For 7 crystals of space group Ima2, the volume per atom and maximum zone-centre phonon frequency without LO shift were calculated with PBE+D3(BJ), using VASP. The results are gathered in the table below.

```
crystal	volume per atom (Å³)	max. phonon at Γ, no LO shift (cm⁻¹)
BeIBr	30.38	546.63
SiPI	28.87	569.30
SiAsCl	26.72	499.85
SiPBr	26.21	597.55
SiPCl	24.81	617.51
BeBrCl	24.43	648.93
BeBrF	21.54	924.86
```

The volume per atom ranges from 21.54 Å³ for BeBrF to 30.38 Å³ for BeIBr. There is a tendency in the table for the volume per atom to be smaller where the maximum zone-centre phonon frequency without LO shift is higher. An exception is BeIBr. Its maximum zone-centre phonon frequency without LO shift (546.63 cm⁻¹) is higher than that of SiAsCl (499.85 cm⁻¹), while its volume per atom (30.38 Å³) is larger than that of SiAsCl (26.72 Å³). The series SiPCl 24.81 Å³, SiPBr 26.21 Å³, SiPI 28.87 Å³ differs in a single element, taken further down the same group each time. Along it the volume per atom grows at every step.